# Crystals of space group R3 that contain oxygen: calculated elastic constant C13, density, elastic constant C11 and bulk modulus

For 14 crystals of space group R3 that contain oxygen, the elastic constant C13, density, elastic constant C11 and bulk modulus were calculated with CHGNet 0.3.0 using the chgnet package, and the results are collected in the table.

```
crystal     C13 (GPa)  density (g/cm³)  C11 (GPa)  bulk modulus (GPa)
VIr3O6          164.5           10.990     284.84               183.4
TiRu2PbO6       121.5            7.598     209.81               141.7
Ti2FeNiO6        92.5            4.794     227.72               134.6
InNi2AsO6        91.4            6.235     211.47               132.6
Fe2RuBiO6        75.5            7.065     171.27                96.8
WSn3Pb3O12       71.4            8.217     148.46                93.1
ScFe2BiO6        67.6            6.313     182.00               105.4
Mn2InBiO6        65.3            6.981     163.40                96.2
BaZrFe2O6        65.2            5.575     221.04               110.0
Hf2AgSbO6        62.2            7.439     145.05                88.7
TiAl2BiO6        60.5            6.346     178.19               105.9
InFe2BiO6        60.2            7.172     181.18                96.1
WSi3Pb3O12       38.1            5.513      50.86                43.6
Li2TiMoO6        28.1            3.838     147.53                67.7
```

Of the crystals in the table, VIr3O6 had the highest elastic constant C11, at 284.84 GPa, and WSi3Pb3O12 the lowest elastic constant C11, at 50.86 GPa. Crystals with a higher bulk modulus mostly had a higher elastic constant C11 as well. Against this tendency, TiRu2PbO6 had a higher bulk modulus than BaZrFe2O6 (141.7 GPa against 110.0 GPa) but an elastic constant C11 that was lower (209.81 GPa against 221.04 GPa).